This table covers 7 crystals of space group P-3m1. For each crystal it gives the mean nearest-neighbour distance and maximum atomic spin moment. The values come from calculations with PBE, run in VASP.

```
crystal     mean nearest-neighbour distance (Å)  max. spin moment of an atom (μB)
Mn2ZnTe3                                   2.88                              4.09
VAuTe2                                     2.85                              2.19
EuCd2As2                                   2.83                              6.60
Cs2CrAgCl6                                 2.68                              2.87
VCuS2                                      2.47                              1.80
Pr2O3                                      2.38                              1.88
K2CoNiO4                                   2.16                              0.77
```

The largest maximum atomic spin moment belongs to EuCd2As2. The smallest maximum atomic spin moment belongs to K2CoNiO4. Where the mean nearest-neighbour distance is larger, the maximum atomic spin moment is usually larger too. Mn2ZnTe3 and EuCd2As2 form an exception. Mn2ZnTe3 has the larger mean nearest-neighbour distance of the two, with 2.88 Å against 2.83 Å. Its maximum atomic spin moment, however, is smaller, with 4.09 μB against 6.60 μB.